Poisson's ratio, lattice parameter b and lattice parameter c of crystals of space group C222 that contain silicon

The table lists Poisson's ratio, lattice parameter b and lattice parameter c for 8 crystals of space group C222 that contain silicon, calculated with MACE-MPA-0 in MACE.

| crystal | Poisson's ratio | b (Å) | c (Å) |
|---|---|---|---|
| Hf2CoPd3Si4 | 0.34 | 10.142 | 5.445 |
| Hf2CoNi3Si4 | 0.29 | 9.716 | 5.293 |
| Hf2WMoSi8 | 0.26 | 8.828 | 4.842 |
| Nb2MoSi6 | 0.24 | 8.203 | 6.607 |
| NbMo2Si6 | 0.23 | 8.099 | 6.582 |
| Ti2TaSi6 | 0.22 | 8.214 | 6.529 |
| Nb2CrSi6 | 0.22 | 8.156 | 6.531 |
| ZrV2Si6 | 0.22 | 8.123 | 6.476 |

A larger lattice parameter b generally goes with a higher Poisson's ratio in this set. The trend does not hold for Ti2TaSi6 and NbMo2Si6. With 8.214 Å against 8.099 Å, the lattice parameter b of Ti2TaSi6 is larger, while its Poisson's ratio, 0.22 against 0.23, is lower.

Some of these crystals exist only on paper, and calculations of this kind cannot show which of them can be made.